**Maximum atomic spin moment and mean nearest-neighbour distance of films that contain chromium**

The table covers 14 films that contain chromium. Their maximum atomic spin moment and mean nearest-neighbour distance were not measured but calculated, using PBE as implemented in the unnamed plane-wave code.

| crystal | crystal structure | film | max. spin moment of an atom (μB) | mean nearest-neighbour distance (Å) |
|---|---|---|---|---|
| VCrPt4(100) | C2/m | 4.2 Å | 3.15 | 2.6581 |
| ZrHfCrN3(110) | I4mm | 4.5 Å | 2.41 | 2.1314 |
| MnCr2Te6(001) | – | 8 Å, Cr at the surface | 3.10 | 2.6280 |
| NbCrP(001) | Pnma | 3.7 Å | 0.36 | 2.4031 |
| CrSb2(010) | Pnnm | 6.9 Å | 3.34 | 2.7608 |
| Li2CrO3(010) | Cc | 4.2 Å | 1.39 | 1.7825 |
| NaCr2S4(110) | P2/m | 11.9 Å | 2.54 | 2.3817 |
| CrCo2Si(110) | Heusler | 8.0 Å | 2.52 | 2.3571 |
| MnCrAlSb(001) | P2_1 | 5.0 Å | 3.25 | 2.6346 |
| CrAs(010) | Pnma | 7.2 Å | 2.74 | 2.4611 |
| Cr3Te4(001) | C2/m | 12.3 Å | 3.35 | 2.6734 |
| Cr2Fe3Sb10(001) | – | 8 Å, Cr at the surface | 3.36 | 2.5711 |
| CrSb(10-10) | NiAs type | 10.4 Å | 3.06 | 2.7255 |
| CrNiTeSe(11-20) | – | 8 Å, Se at the surface | 3.14 | 2.5130 |

Where the maximum atomic spin moment was larger, the mean nearest-neighbour distance was mostly larger too. Cr2Fe3Sb10(001) and CrSb(10-10) did not fit this. The maximum atomic spin moment of Cr2Fe3Sb10(001) was larger (3.36 μB against 3.06 μB), but its mean nearest-neighbour distance, 2.5711 Å, was smaller than the 2.7255 Å of CrSb(10-10).